## Calculated density, minimum optical phonon frequency and formation energy for crystals that contain scandium

The table lists the density, minimum optical phonon frequency and formation energy of 10 crystals that contain scandium, calculated with SevenNet-0 in SevenNet.

| crystal | structure | density (g/cm³) | min. optical phonon at Γ (cm⁻¹) | formation energy (eV/atom) |
|---|---|---|---|---|
| Sc6AlInN8 | C2/m | 4.8 | −137 | −1.57 |
| KScZr2O6 | Amm2 | 4.1 | −57 | −3.02 |
| Sr2ScS3F | I4mm | 3.2 | −51 | −2.29 |
| Sc2TeSe2 | I-4m2 | 4.3 | 41 | −1.36 |
| LiSc2Rh | Heusler | 4.7 | 46 | −0.56 |
| ScIn2Cu3O6 | C2/m | 5.6 | 50 | −1.58 |
| Sc2Al3GaN6 | P4mm | 4.6 | 52 | −1.21 |
| Sc2GaInO6 | P-3m1 | 4.9 | 57 | −2.51 |
| YSc4N5 | R-3m | 4.6 | 100 | −1.88 |
| Sc5InN6 | C2/m | 5.0 | 154 | −1.60 |

The formation energy ranges from −3.02 eV/atom for KScZr2O6 to −0.56 eV/atom for LiSc2Rh. Comparing the density with the formation energy across the table reveals no clear pattern. On average, the formation energy is −2.37 eV/atom for the 3 crystals that contain oxygen and −1.50 eV/atom for the rest. Imaginary phonon frequencies are given as negative values in the table. Their presence indicates that this form of the structure is not stable.